Using Elk 10.4.9 with AM05, I obtained the density of states near the Fermi level and Fermi velocity of 7 crystals that contain gold, listed in the table below. Before these calculations, I relaxed all structures with r2SCAN. Note on the mean atomic mass: it follows from the formula and does not depend on the calculations.

| crystal | structure | mean atomic mass (u) | DOS within 0.2 eV of the Fermi level (states/eV per atom) | mean Fermi velocity (×10⁵ m/s) |
|---|---|---|---|---|
| CoAuSn2 | P-3m1 | 123.33 | 0.582 | 5.903 |
| Mg2AuGe | F-43m | 79.55 | 0.506 | 8.108 |
| NiAuSn2 | P-3m1 | 123.27 | 0.449 | 7.350 |
| AlAu | CsCl type | 111.98 | 0.353 | 10.615 |
| AlAu | R-3m | 111.98 | 0.349 | 10.540 |
| CdAu | CsCl type | 154.69 | 0.246 | 15.058 |
| AlAu | Cmmm | 111.98 | 0.216 | 12.925 |

Crystals with a higher Fermi velocity tend to have a lower density of states near the Fermi level, although the trend is not without exceptions. The tendency does not hold for Mg2AuGe and NiAuSn2. The Fermi velocity of Mg2AuGe is higher (8.108 ×10⁵ m/s, against 7.350 ×10⁵ m/s for NiAuSn2). Its density of states near the Fermi level is higher (0.506 states/eV per atom, against 0.449 states/eV per atom). CoAuSn2 has the highest density of states near the Fermi level in the table, at 0.582 states/eV per atom, while the lowest density of states near the Fermi level, 0.216 states/eV per atom, belongs to AlAu (Cmmm).